Listed here are 10 crystals of space group R-3m together with their mean nearest-neighbour distance, formation energy and minimum direct gap, each value having been calculated at the r2SCAN+D4 level in VASP 6.6.1.

\begin{tabular}{lrrr}
\hline
crystal & mean nearest-neighbour distance (Å) & formation energy (eV/atom) & minimum direct gap (eV) \\
\hline
LiHF2 & 1.3508 & -2.49 & 9.393 \\
NaHF2 & 1.4213 & -2.42 & 7.997 \\
LiN3 & 1.4362 & -0.26 & 4.526 \\
AgHF2 & 1.4640 & -1.40 & 1.921 \\
KN3 & 1.5928 & -0.24 & 4.974 \\
CdCl2 & 2.6442 & -1.39 & 4.323 \\
Sb2TeSe2 & 2.8767 & -0.20 & 0.610 \\
Sb2Te2Se & 2.9864 & -0.20 & 0.207 \\
Sb2Te3 & 3.0346 & -0.13 & 0.329 \\
BiSbTe3 & 3.0626 & -0.20 & 0.502 \\
\hline
\end{tabular}

A larger mean nearest-neighbour distance is usually accompanied by a higher formation energy in this table. Not every crystal fits. AgHF2 has a larger mean nearest-neighbour distance than LiN3 (1.4640 Å against 1.4362 Å), but a lower formation energy (-1.40 eV/atom against -0.26 eV/atom).